Calculated with PBEsol in VASP 6.6.1, the heat capacity at 300 K, band gap and Grüneisen parameter of 9 crystals of space group P-43m are collected in the table below.

```
crystal      isobaric heat capacity at 300 K (J/(K·mol of atoms))  band gap (eV)  Grüneisen parameter at 300 K
Li4Zn4PN3                                                   20.80           0.00                         1.865
Al4AsP3                                                     21.05           1.15                         0.473
Al4Sb3As                                                    22.69           0.73                         0.501
NbV3Fe4Sb4                                                  22.87           0.20                         1.653
Si3Sn5                                                      22.99           0.00                         0.601
Ni4Si5Ge3                                                   22.99           0.00                         1.725
BeCd3Te4                                                    23.70           1.22                         0.704
Lu3YNi4Sb4                                                  24.20           0.22                         1.652
Mg4AgPd3Sb4                                                 24.51           0.00                         1.755
```

Where the Grüneisen parameter is larger, the band gap is usually smaller. The tendency fails for NbV3Fe4Sb4 and Si3Sn5. Although NbV3Fe4Sb4 has the larger Grüneisen parameter, 1.653 against 0.601, its band gap of 0.20 eV is larger than the 0.00 eV of Si3Sn5.